For 14 crystals of three elements, the table gives the formation energy, longitudinal speed of sound and elastic constant C44 as obtained from PET-OMat-S calculations carried out with UPET 0.3.1.

```
crystal              formation energy (eV/atom)  longitudinal speed of sound (km/s)  C44 (GPa)
MgIr3N (Pm-3m)                           0.2499                                 4.8      72.31
K4CuP2 (R-3m)                           -0.2919                                 3.8       5.91
BaSrMg4 (P6_3mc)                        -0.0926                                 3.5       7.71
ScAlSb2 (P3m1)                          -0.2477                                 3.7       5.13
Ta2NbB2 (P4/mbm)                        -0.6469                                 6.1     169.41
Ni2Ir3Si10 (I4/mmm)                     -0.4477                                 5.4      46.81
Pt4GeS5 (R-3m)                           0.0109                                 3.9      52.09
FeCo2Pd (P4mm)                           0.0136                                 5.2      95.07
Fe5Co3Pd2 (P4/mmm)                      -0.0406                                 5.4     103.32
LaCu2Si (R-3m)                          -0.3923                                 4.5      29.01
Cu3TeSe (P4mm)                          -0.0889                                 3.7      21.42
Mn4GeTe5 (R-3m)                         -0.0761                                 3.5      31.66
TiMoN2 (R-3m)                           -0.9810                                 7.8     160.11
CuRh2Sn (Heusler)                       -0.3393                                 4.9      94.79
```

- The elastic constant C44 ranges from 5.13 GPa for ScAlSb2 to 169.41 GPa for Ta2NbB2.
- As a rule, though not always, a crystal with a higher elastic constant C44 also has a higher longitudinal speed of sound.
- Mn4GeTe5 and K4CuP2 show that the rule can fail. The elastic constant C44 is higher for Mn4GeTe5 (31.66 GPa) than for K4CuP2 (5.91 GPa), whereas the longitudinal speed of sound is lower for Mn4GeTe5 (3.5 km/s) than for K4CuP2 (3.8 km/s).